For 12 crystals of three elements we calculated the formation energy, shear modulus and volume per atom with PET-OMat-S, using UPET. The results are collected in the table below. Do not count the mean atomic mass among the computed results. It is fixed by the formula.

```
crystal   structure  mean atomic mass (u)  formation energy (eV/atom)  shear modulus (GPa)  volume per atom (Å³)
AlIn5Ni2       P2/m                  89.8                      0.0940                11.49                20.943
CaPbH4       Pmn2_1                  41.9                     -0.0639                19.91                13.115
In3BAs4          Pm                  81.9                      0.0133                26.89                25.145
TiNbMo2        C2/m                  83.2                     -0.0578                42.26                16.458
MnFe2Co        Pmmm                  56.4                      0.0544                63.88                11.181
Al4PN3         P3m1                  22.6                     -1.0266                79.71                12.628
MnCrP8           C2                  35.5                     -0.3268                86.38                14.578
FeNi6Pt        Cmcm                  75.4                     -0.0707                87.87                11.586
Al3Co2Ir     P4/mmm                  65.2                     -0.7195               109.26                12.348
TaNb2P3          Cm                  76.6                     -0.9642               110.30                16.076
TaVN         P4/nmm                  82.0                     -0.8870               130.52                11.756
Nb3CN2        P-6m2                  53.1                     -0.8696               184.58                11.333
```

The shear modulus spans a range from 11.49 GPa for AlIn5Ni2 up to 184.58 GPa for Nb3CN2. Sorting by shear modulus and by formation energy gives broadly opposite orders, since crystals with a higher shear modulus tend to have a lower formation energy. When MnFe2Co and CaPbH4 are compared, the tendency is reversed: MnFe2Co has the higher shear modulus, 63.88 GPa against 19.91 GPa, yet its formation energy is higher, 0.0544 eV/atom against -0.0639 eV/atom. Splitting the table by whether the crystals contain nitrogen gives a mean shear modulus of 131.60 GPa for those 3 crystals and 62.03 GPa for the rest.